### Young's modulus, formation energy, volume per atom and bulk modulus of crystals of space group Pm

This table summarizes calculated values of Young's modulus, formation energy, volume per atom and bulk modulus for 7 crystals of space group Pm. Each value comes from SevenNet-l3i5, as implemented in SevenNet.

```
crystal	Young's modulus (GPa)	formation energy (eV/atom)	volume per atom (Å³)	bulk modulus (GPa)
Ga4In2Sb3As2P	56.53	-0.206	28.1	46
Ni2Cu3AgSn2	69.38	-0.030	14.7	118
In8As3P5	72.30	-0.230	27.6	53
Mg2ZnCdO4	97.84	-1.904	13.4	109
Li4TaNb3Ge4O20	113.56	-2.216	12.8	93
CoPtSiGe	115.32	-0.485	14.2	155
HfNbCo4Mo2Si4	203.90	-0.696	13.2	210
```

On the whole, the Young's modulus is lower where the volume per atom is larger, although the trend is not strict. An example of an exception is provided by In8As3P5 and Ni2Cu3AgSn2. The volume per atom is larger for In8As3P5 (27.6 Å³) than for Ni2Cu3AgSn2 (14.7 Å³), but the Young's modulus is higher for In8As3P5, at 72.30 GPa against 69.38 GPa. A similar volume per atom does not guarantee a similar Young's modulus. For Mg2ZnCdO4 and HfNbCo4Mo2Si4, the volumes per atom are 13.4 Å³ and 13.2 Å³, while the Young's moduli are 97.84 GPa and 203.90 GPa.